# Table of minimum direct gaps for crystals that contain magnesium

Below are the minimum direct gaps of 10 crystals that contain magnesium. The values come from RPBE calculations done in GPAW 26.7.0, not from measurement. We did not relax the structures with the same method: that step was done with PBEsol. The mean atomic mass is listed for reference and follows from the formula, not from any calculation.

```json
[
  {"crystal": "Mg3B2O6", "structure": "Pnnm", "mean atomic mass (u)": 17.3, "minimum direct gap (eV)": 5.95},
  {"crystal": "Mg2Pb4TeSe4S", "structure": "Amm2", "mean atomic mass (u)": 112.7, "minimum direct gap (eV)": 0.78},
  {"crystal": "MgS", "structure": "zinc blende", "mean atomic mass (u)": 28.2, "minimum direct gap (eV)": 3.58},
  {"crystal": "Mg3Cd3Se2S4", "structure": "Cm", "mean atomic mass (u)": 58.0, "minimum direct gap (eV)": 0.77},
  {"crystal": "MgTe3", "structure": "P-42_1m", "mean atomic mass (u)": 101.8, "minimum direct gap (eV)": 0.65},
  {"crystal": "MgWO4", "structure": "I4_1/amd", "mean atomic mass (u)": 45.4, "minimum direct gap (eV)": 4.42},
  {"crystal": "MgCdSe2", "structure": "I-42d", "mean atomic mass (u)": 73.7, "minimum direct gap (eV)": 1.80},
  {"crystal": "Mg2ZrTiO6", "structure": "R3", "mean atomic mass (u)": 28.4, "minimum direct gap (eV)": 3.96},
  {"crystal": "Mg3Zn3Se2S4", "structure": "Cm", "mean atomic mass (u)": 46.3, "minimum direct gap (eV)": 1.78},
  {"crystal": "Mg4SiGeSn2N8", "structure": "P1", "mean atomic mass (u)": 34.2, "minimum direct gap (eV)": 1.93}
]
```

At the top of the range in minimum direct gap sits Mg3B2O6 with 5.95 eV, and at the bottom MgTe3 with 0.65 eV. In most cases, the crystal with the larger minimum direct gap has the lower mean atomic mass.

Compare MgWO4 and MgS: MgWO4 has a larger minimum direct gap, 4.42 eV against 3.58 eV, and still its mean atomic mass of 45.4 u is higher than the 28.2 u of MgS. Compare Mg2Pb4TeSe4S (minimum direct gap 0.78 eV, mean atomic mass 112.7 u) with Mg3Cd3Se2S4 (minimum direct gap 0.77 eV, mean atomic mass 58.0 u): close in the first, clearly apart in the second.